Calculations with PBE+U, carried out in VASP 6.6.1, provide the formation energy, volume per atom and maximum atomic spin moment of the 10 crystals of space group I4/mmm listed in the table below. Unlike the other columns, the mean atomic mass is not calculated but is determined by the formula alone.

| crystal | formation energy (eV/atom) | volume per atom (Å³) | max. spin moment of an atom (μB) | mean atomic mass (u) |
|---|---|---|---|---|
| EuNi2Ge3 | -0.42 | 17.73 | 6.7 | 81 |
| GdTi4Cu8 | -0.06 | 14.99 | 7.0 | 66 |
| Cs2RbNi2F7 | -2.68 | 17.05 | 1.8 | 50 |
| Rb2Gd2Ti3O10 | -3.33 | 13.72 | 6.8 | 46 |
| EuCd8Ag4 | -0.16 | 22.19 | 6.8 | 114 |
| KNa2Fe2F7 | -2.78 | 14.51 | 3.8 | 27 |
| Sr3Fe2O6 | -2.55 | 14.26 | 4.1 | 43 |
| Li2Y2Mn3O10 | -2.49 | 10.71 | 3.0 | 30 |
| Na2La2Mn3O10 | -2.47 | 12.03 | 3.2 | 38 |
| BaSr2Mn2O6 | -2.61 | 14.82 | 3.8 | 47 |

A tendency can be observed for the volume per atom to be larger in crystals whose mean atomic mass is higher, though not without exceptions. The tendency does not hold for Rb2Gd2Ti3O10 and KNa2Fe2F7. The mean atomic mass is 46 u for Rb2Gd2Ti3O10 and 27 u for KNa2Fe2F7, but the volume per atom of Rb2Gd2Ti3O10, 13.72 Å³, is smaller than the 14.51 Å³ of KNa2Fe2F7. The largest volume per atom in the table belongs to EuCd8Ag4, at 22.19 Å³, while the smallest is that of Li2Y2Mn3O10, at 10.71 Å³.